## Computed maximum gap near the Fermi level and change in volume per atom of point defects in crystals that contain hydrogen

Below are the maximum gap near the Fermi level and change in volume per atom of 19 point defects in crystals that contain hydrogen. These were computed, not measured. We used PBEsol as run in GPAW 26.7.0.

\begin{tabular}{lrrrr}
\hline
crystal & crystal structure & defect & max. gap near the Fermi level (eV) & change in volume (\%) \\
\hline
LiH & rock salt & Pb-doped, cell of 54 atoms & 1.6 & 6.6 \\
Mg2OsH6 & Fm-3m & Sr-doped, cell of 36 atoms & 3.1 & 6.2 \\
NaHF2 & R-3m & Cd-doped, cell of 32 atoms & 4.5 & 4.1 \\
CsKH2F4 & I422 & Ca-doped, cell of 32 atoms & 6.1 & 1.9 \\
K2PtH4 & I4/mmm & Rb-doped, cell of 28 atoms & 2.6 & 1.9 \\
Rb4HCl3 & P4/mmm & Se-doped, cell of 32 atoms & 3.2 & 1.8 \\
LiHS & Pmc2\_1 & Br-doped, cell of 24 atoms & 1.4 & 1.5 \\
LiAlH4 & P-43m & Cd-doped, cell of 48 atoms & 3.0 & 1.2 \\
KMgH3 & cubic perovskite & Rb-doped, cell of 40 atoms & 2.4 & 1.0 \\
Sr2H2BrCl & P4mm & Se-doped, cell of 24 atoms & 2.6 & 0.9 \\
CsKMnH6 & F-43m & Cr-doped, cell of 36 atoms & 2.1 & 0.1 \\
Li2PtH4 & I4/mmm & Ag-doped, cell of 28 atoms & 0.8 & -0.1 \\
NaH & rock salt & Cd-doped, cell of 32 atoms & 2.1 & -0.4 \\
CsH & rock salt & Rb-doped, cell of 54 atoms & 2.1 & -0.6 \\
RbMgH3 & cubic perovskite & K-doped, cell of 40 atoms & 2.2 & -0.8 \\
K3ZnH5 & I4/mcm & Sr-doped, cell of 36 atoms & 3.3 & -1.9 \\
SrH2 & fluorite & Sc-doped, cell of 48 atoms & 0.2 & -4.1 \\
ScHF2 & P4/mmm & 25\% O & 3.7 & -4.6 \\
RbKH2 & P4/mmm & 25\% O & 3.4 & -5.0 \\
\hline
\end{tabular}

In these crystals, the maximum gap near the Fermi level did not follow the change in volume per atom in any clear way. The maximum gap near the Fermi level ranged from 0.2 eV for Sc-doped SrH2 to 6.1 eV for Ca-doped CsKH2F4. The 3 crystals that contain fluorine had a mean maximum gap near the Fermi level of 4.8 eV. The others averaged 2.3 eV.